### Computed densities of states near the Fermi level for a set of crystals that contain oxygen

This table gives densities of states near the Fermi level for 18 crystals that contain oxygen. The values are not measured. They were calculated with WC, using FLEUR. The crystal structures were relaxed beforehand with a different method, r2SCAN. The column with the mean atomic mass was not calculated. It is obtained from the formula of each crystal.

| crystal | structure | mean atomic mass (u) | DOS within 0.2 eV of the Fermi level (states/eV per atom) |
|---|---|---|---|
| Fe2O3 | R-3c | 31.94 | 1.26 |
| Sc6In2O | Fm-3m | 57.26 | 1.08 |
| Zr3O | P6_322 | 72.42 | 0.73 |
| RuO2 | I4_1/amd | 44.36 | 0.68 |
| SrNi2O3 | Cmmm | 42.17 | 0.66 |
| IrO2 | I4_1/amd | 74.74 | 0.58 |
| Ba2IrO4 | I4/mmm | 75.84 | 0.54 |
| VO2 | P4_2/mnm | 27.65 | 0.51 |
| TaNbO4 | Cmmm | 56.31 | 0.48 |
| NiBiO3 | cubic perovskite | 63.13 | 0.37 |
| BaTa2PbO6 | P4/mmm | 80.24 | 0.35 |
| SrVO3 | cubic perovskite | 37.31 | 0.33 |
| CdO | rock salt | 64.20 | 0.25 |
| SbO | Pm-3m | 68.88 | 0.23 |
| SrPbO3 | cubic perovskite | 68.56 | 0.23 |
| KBaV2O6 | Fm-3m | 37.43 | 0.22 |
| BaSrHfNbO6 | F-43m | 59.23 | 0.22 |
| KBaTa2O6 | Fm-3m | 63.43 | 0.16 |

Among these crystals, the density of states near the Fermi level ranges from 0.16 states/eV per atom for KBaTa2O6 to 1.26 states/eV per atom for Fe2O3. For these crystals, the mean atomic mass and the density of states near the Fermi level are not related in any obvious way. For the 5 crystals that contain barium, the mean density of states near the Fermi level is 0.30 states/eV per atom, compared with 0.57 states/eV per atom for the others. Although Sc6In2O and TaNbO4 are almost equal in mean atomic mass (57.26 u, 56.31 u), they differ clearly in density of states near the Fermi level (1.08 states/eV per atom, 0.48 states/eV per atom).